For 10 crystals that contain aluminium, the longitudinal speed of sound, Debye temperature and band gap given in the table were obtained from r2SCAN calculations performed with VASP.

| crystal | longitudinal speed of sound (km/s) | elastic Debye temperature (K) | band gap (eV) |
|---|---|---|---|
| V6AlSn (Pm-3) | 6.13 | 399.8 | 0.00 |
| HfAl3 (I4/mmm) | 6.16 | 490.4 | 0.00 |
| Al4GaCo5 (P4/mmm) | 7.33 | 636.1 | 0.00 |
| LaAlHg2 (Heusler) | 2.66 | 63.7 | 0.00 |
| Al3BiSbAs (P3m1) | 4.56 | 284.6 | 0.28 |
| Al2SbAs (P-4m2) | 5.37 | 343.5 | 1.05 |
| Al4AsP3 (Pm) | 7.49 | 508.9 | 2.10 |
| AlInO3 (R3c) | 7.37 | 641.8 | 3.10 |
| Al2InSi3C3N3 (P31m) | 9.72 | 860.5 | 3.37 |
| LaAlO3 (cubic perovskite) | 7.82 | 689.7 | 4.02 |

The Debye temperature and the longitudinal speed of sound tend to increase together, so that crystals whose Debye temperature is higher mostly show a higher longitudinal speed of sound. Not all pairs follow the trend. For Al4GaCo5, the Debye temperature is higher than for Al4AsP3 (636.1 K against 508.9 K), while the longitudinal speed of sound of Al4GaCo5 (7.33 km/s) is lower than that of Al4AsP3 (7.49 km/s). Among the crystals in the table, Al2InSi3C3N3 has the highest Debye temperature (860.5 K), whereas LaAlHg2 has the lowest (63.7 K).